**Calculated density and lattice parameter a of crystals of space group Fm-3m that contain selenium**

Table contents: density and lattice parameter a of 9 crystals of space group Fm-3m that contain selenium, from r2SCAN calculations performed with VASP. Mean atomic mass is determined by the formula and was not computed.

| crystal | density (g/cm³) | a (Å) | mean atomic mass (u) |
|---|---|---|---|
| Ba3WSe6 | 5.4 | 10.9660 | 107 |
| Ba2AlOsSe6 | 6.4 | 10.0257 | 97 |
| Cs2SeBr6 | 4.3 | 10.8739 | 92 |
| Ba2ZrTiSe6 | 5.4 | 10.3087 | 89 |
| La2AlFeSe6 | 5.8 | 9.8430 | 83 |
| La2TiAlSe6 | 5.7 | 9.8697 | 83 |
| La2ScAlSe6 | 5.5 | 10.0051 | 82 |
| Rb2SeBr6 | 4.0 | 10.6237 | 81 |
| K2SeBr6 | 3.7 | 10.4851 | 71 |

The data show a general trend of lattice parameter a falling with increasing density. Ba3WSe6 deviates from this trend: its density (5.4 g/cm³) exceeds that of K2SeBr6 (3.7 g/cm³), yet its lattice parameter a (10.9660 Å) is larger than that of K2SeBr6 (10.4851 Å). Crystals that contain aluminium (4 in total) show a mean lattice parameter a of 9.9359 Å, compared with 10.6515 Å for the others. The largest lattice parameter a is found for Ba3WSe6, the smallest lattice parameter a for La2AlFeSe6. The homologous series K2SeBr6 10.4851 Å, Rb2SeBr6 10.6237 Å, Cs2SeBr6 10.8739 Å shows a monotonic increase of lattice parameter a.